For 17 point defects in crystals that contain oxygen, the change in volume per atom and distance to the site's neighbours were calculated with MACE-MPA-0 using MACE, and the results are given in the following table.

| crystal | crystal structure | defect | change in volume (%) | mean distance to neighbours (Å) |
|---|---|---|---|---|
| Ba2TiNbO6 | P4/mmm | 25% La | -1.15 | 2.856 |
| KNbO3 | R3m | 25% Sr | -2.29 | 2.829 |
| Na2Ta4O11 | R-3c | Li-doped, cell of 34 atoms | -0.01 | 2.571 |
| Ba2LaTaO6 | R-3 | Zr-doped, cell of 40 atoms | 0.95 | 2.131 |
| Ba2ZrSnO6 | P4/mmm | Sc-doped, cell of 40 atoms | -0.47 | 2.126 |
| ZrO2 | P4_2/nmc | 12.5% N | 1.50 | 2.124 |
| AlGaO3 | R32 | 4.17% F | 0.99 | 2.103 |
| TiO2 | Pnma | W-doped, cell of 24 atoms | 2.31 | 2.065 |
| MgZn7O8 | P3m1 | Fe-doped, cell of 48 atoms | 0.35 | 2.037 |
| Sr2HfRuO6 | I4/m | 16.7% N | 0.95 | 2.037 |
| K2TaSbO6 | P4/mmm | 16.7% N | 2.26 | 2.035 |
| Cu2O | Pn-3m | 12.5% F | 1.83 | 2.009 |
| AlCuO2 | P6_3/mmc | Ga-doped, cell of 32 atoms | 1.36 | 1.996 |
| ZnGeO3 | R3c | Ga-doped, cell of 40 atoms | 0.50 | 1.964 |
| Ta2O5 | Cmmm | 20% N, +0.8% biaxial strain in the (001) plane | 1.26 | 1.932 |
| SiO2 | P4_12_12 | 25% Ga | 6.40 | 1.832 |
| BaGeB2O6 | R-3 | 12.5% Al | 2.46 | 1.778 |

No crystal in the table exceeded Ba2TiNbO6 with 25% La in distance to the site's neighbours (2.856 Å), and none fell below BaGeB2O6 with 12.5% Al (1.778 Å). The table showed a tendency for the distance to the site's neighbours to be smaller in crystals where the change in volume per atom was larger.

One exception was ZrO2 with 12.5% N, whose change in volume per atom of 1.50 % was larger than the 0.50 % of Ga-doped ZnGeO3, while its distance to the site's neighbours, 2.124 Å, was larger than that of Ga-doped ZnGeO3, 1.964 Å. A further exception was W-doped TiO2: its change in volume per atom of 2.31 % was larger than that of Ta2O5 with 20% N (1.26 %), yet its distance to the site's neighbours (2.065 Å) was larger than the 1.932 Å found for Ta2O5 with 20% N.